SIESTA 5.4.2 was used with optB88-vdW to calculate the band gap, density and volume per atom of 9 crystals that contain tin. The table gives the results.

| crystal | structure | band gap (eV) | density (g/cm³) | volume per atom (Å³) |
|---|---|---|---|---|
| Sr3Ti2SnO9 | P4/mmm | 1.849 | 5.384 | 12.78 |
| ZnCdSnO4 | Imma | 0.279 | 6.436 | 13.29 |
| TiSnPb2O6 | Fm-3m | 2.371 | 8.397 | 13.39 |
| NiSn | NiAs type | 0.000 | 8.405 | 17.53 |
| In3Ni3Sn2 | Pmm2 | 0.000 | 7.575 | 20.77 |
| SiGe2Sn | P-4m2 | 0.000 | 4.611 | 26.29 |
| SnPbCl4 | R-3m | 2.987 | 4.529 | 28.58 |
| Ge3SnI8 | P3m1 | 1.754 | 4.949 | 37.80 |
| Ba3SnI8 | P3m1 | 1.678 | 4.468 | 47.88 |

The density tends to fall as the volume per atom rises. It is mostly lower where the volume per atom is larger. Check NiSn and Sr3Ti2SnO9 for yourself. NiSn has the larger volume per atom (17.53 Å³, against 12.78 Å³ for Sr3Ti2SnO9), yet its density (8.405 g/cm³) is higher than that of Sr3Ti2SnO9 (5.384 g/cm³). NiSn is denser than Sr3Ti2SnO9 despite its larger volume per atom. The explanation lies in the atoms. Those of NiSn average 88.7 u. Those of Sr3Ti2SnO9 average 41.4 u. Since density is mass per atom over volume per atom, this settles it. ZnCdSnO4 and TiSnPb2O6 have nearly the same volume per atom, 13.29 Å³ and 13.39 Å³. Their density differs clearly, 6.436 g/cm³ against 8.397 g/cm³.

The calculations cover crystals that may not all be makeable. Some exist only on paper.